## Minimum direct gap, ionisation energy and electron affinity of films with (100) faces

We calculated the minimum direct gap, ionisation energy and electron affinity of 10 films with (100) faces. The method was PBE+D3. The program was SIESTA. The results are collected in the table below. All structures had been relaxed in advance. That relaxation used PBEsol, a different method.

| crystal | crystal structure | film | minimum direct gap (eV) | ionisation energy (eV) | electron affinity (eV) |
|---|---|---|---|---|---|
| Sr2Ca2Bi2O(100) | Imm2 | 9.6 Å | 0.5 | 2.379 | 1.8 |
| AlGaInSb3(100) | Imm2 | 4.4 Å | 1.0 | 4.676 | 3.6 |
| Al2In3As5(100) | Imm2 | 6.3 Å | 0.7 | 5.071 | 4.6 |
| Hg5Te4S(100) | Imm2 | 4.5 Å | 1.7 | 5.150 | 3.4 |
| Zn5Te4Se(100) | Imm2 | 8.5 Å | 2.2 | 5.218 | 3.0 |
| CdO(100) | P4_2/mnm | 6.1 Å | 0.6 | 5.297 | 4.7 |
| CsPbBr3(100) | I4/mcm | 16.2 Å | 2.2 | 5.666 | 3.5 |
| MgCd4Se4S(100) | Imm2 | 4.3 Å | 2.3 | 5.693 | 3.4 |
| Cd2HgF6(100) | Immm | 5.8 Å | 2.3 | 6.655 | 4.4 |
| Ga2O3(100) | C2/m | 11.9 Å | 2.2 | 6.986 | 4.8 |

The table contains 3 crystals that contain oxygen. For these, the mean minimum direct gap comes to 1.1 eV. For all others it comes to 1.8 eV. A pattern appears when we sort by minimum direct gap. As the minimum direct gap becomes larger, the ionisation energy mostly becomes higher. Some crystals may break the pattern. The trend has exceptions, and AlGaInSb3(100) and CdO(100) are one example. AlGaInSb3(100) has a larger minimum direct gap than CdO(100) (1.0 eV versus 0.6 eV). Still, the ionisation energy of AlGaInSb3(100) is lower (4.676 eV versus 5.297 eV).